Each of the 12 films with (010) faces that contain germanium in the table was calculated with PBE using Quantum ESPRESSO 7.5, and the columns give their density of states near the Fermi level, work function and surface energy.

```
crystal         crystal structure    film  DOS within 0.2 eV of the Fermi level (states/eV per atom)  work function (eV)  surface energy (J/m²)
Ni3PdSiGe(010)             P2_1/m   7.5 Å                                                      0.618                4.78                   1.66
NiPdSiGe(010)              Pmn2_1   5.7 Å                                                      0.561                4.69                   1.22
NiPdGe(010)                  Amm2   5.5 Å                                                      0.454                4.61                   1.52
NiPdGe2(010)               P2_1/m   3.6 Å                                                      0.621                4.61                   0.98
MoSiGe(010)                P2_1/m   6.8 Å                                                      0.369                4.56                   1.93
Si2Ge2SnC(010)                 Cm   5.5 Å                                                      0.333                4.44                   0.81
W3SiGe5(010)                 Fmm2   7.1 Å                                                      0.661                4.38                   1.56
WSiGe(010)                   Cmcm   4.0 Å                                                      0.421                4.34                   1.52
TiTaSiGe(010)                  Cm   7.1 Å                                                      0.812                4.25                   1.71
HfPtGe2(010)               Pmn2_1  11.7 Å                                                      0.555                3.86                   1.23
RbRu2Ge2(010)                Fddd  10.6 Å                                                      0.649                3.56                   1.14
BaScSiGe(010)                Amm2   6.4 Å                                                      1.136                3.08                   0.96
```

The surface energy ranges from 0.81 J/m² for Si2Ge2SnC(010) to 1.93 J/m² for MoSiGe(010). Knowing the surface energy of a crystal in this table tells us little about its work function.